## Calculated values of density of states near the Fermi level and net spin moment per atom: crystals that contain platinum

This entry collects density of states near the Fermi level and net spin moment per atom for 9 crystals that contain platinum. The values come from PBE calculations carried out in CP2K. Before these calculations, the structures had been relaxed using LDA.

```
crystal             DOS within 0.2 eV of the Fermi level (states/eV per atom)  net moment per atom (μB)
Fe7Pt (Im-3m)                                                            0.59                      2.34
Fe3Co4Pt (I4/mmm)                                                        0.59                      1.91
Fe2Co2Pt (I4mm)                                                          0.64                      1.83
Fe3CoNiPt (P3m1)                                                         0.78                      1.74
Fe5Ni2Pt3 (P2/m)                                                         0.56                      1.63
Fe3Ni4Pt (I4/mmm)                                                        0.66                      1.40
Fe3Ni3Pt2 (P4mm)                                                         0.80                      1.38
MnPt3 (Cu3Au type)                                                       0.74                      1.06
Ni2Pt (I4/mmm)                                                           1.40                      0.55
```

Ni2Pt has the highest density of states near the Fermi level in the table, at 1.40 states/eV per atom, while Fe5Ni2Pt3 has the lowest, at 0.56 states/eV per atom. There is a broad tendency for the net spin moment per atom to fall as the density of states near the Fermi level rises, with some exceptions. Compare Fe2Co2Pt and Fe5Ni2Pt3: the density of states near the Fermi level is higher for Fe2Co2Pt (0.64 states/eV per atom as opposed to 0.56 states/eV per atom), yet the net spin moment per atom of Fe2Co2Pt is larger, at 1.83 μB against 1.63 μB. Comparing Fe3CoNiPt with Fe3Ni4Pt gives a further exception. Although the density of states near the Fermi level is higher for Fe3CoNiPt (0.78 states/eV per atom) than for Fe3Ni4Pt (0.66 states/eV per atom), the net spin moment per atom of Fe3CoNiPt (1.74 μB) is larger than that of Fe3Ni4Pt (1.40 μB).